## A table of crystals that contain fluorine with their net spin moments per atom

The values in the table were not taken from experiment but calculated with r2SCAN in VASP 6.6.1: they gave the net spin moments per atom of 6 crystals that contain fluorine. The structures used here had first been relaxed with a different method, PBE+U. We obtained the mean atomic mass from the formula of each crystal, not from the calculations.

```
crystal	structure	net moment per atom (μB)	mean atomic mass (u)
HfMnHgF7	Cmcm	0.5	56.70
CsFeRhF6	Imma	0.4	45.07
Li3MnAg2F8	Cm	0.3	31.68
FeNiAg2F7	Imma	0.3	42.11
Li2AlCoF7	Imma	0.3	21.16
NaLi2VF6	P2_1/c	0.2	20.18
```

The net spin moment per atom was largest for HfMnHgF7 and smallest for NaLi2VF6, with values of 0.5 μB and 0.2 μB. The table showed a tendency for the net spin moment per atom to be larger in crystals whose mean atomic mass was higher. We split the table into the 3 crystals that contain lithium and the others. The mean net spin moment per atom was 0.3 μB for the first group and 0.4 μB for the second.